**Crystals that contain ruthenium: calculated elastic constant C44, Poisson's ratio and shear modulus**

This table summarises the elastic constant C44, Poisson's ratio and shear modulus of 12 crystals that contain ruthenium. Each value comes from a MACE-MPA-0 calculation run in MACE 0.3.16.

\begin{tabular}{lrrrr}
\hline
crystal & structure & C44 (GPa) & Poisson's ratio & shear modulus (GPa) \\
\hline
LaZnRu2 & P6\_3/mmc & 23.58 & 0.44 & 13.93 \\
Co4PtRu2Si2Ge2 & P3m1 & 37.75 & 0.39 & 47.06 \\
Ce2AlRuO6 & P4/mmm & 46.31 & 0.35 & 65.65 \\
TaNbRuW & F-43m & 104.28 & 0.35 & 111.69 \\
Ba3Ru2O7 & I4/mmm & 47.27 & 0.32 & 46.90 \\
TiCo3Ru3Mo & P4mm & 135.41 & 0.31 & 99.96 \\
Hf2RuC & P6\_3/mmc & 51.74 & 0.31 & 73.74 \\
TiCo3Ru3Mo & P-4m2 & 126.18 & 0.30 & 101.75 \\
TaCo3Ru3Mo & P4mm & 150.56 & 0.30 & 117.32 \\
CoNiRu & P3m1 & 113.41 & 0.27 & 124.47 \\
TiAl2Ru3 & P-3m1 & 128.78 & 0.26 & 116.94 \\
Ru4Si3Ge & R3 & 97.16 & 0.24 & 107.32 \\
\hline
\end{tabular}

Of the crystals listed, LaZnRu2 has the highest Poisson's ratio (0.44) and Ru4Si3Ge the lowest (0.24). As a rule, though not in every case, the Poisson's ratio is lower where the shear modulus is higher. For TaNbRuW and TiCo3Ru3Mo (P4mm) the pattern is reversed: TaNbRuW has the higher shear modulus (111.69 GPa vs 99.96 GPa) but the higher Poisson's ratio (0.35 vs 0.31).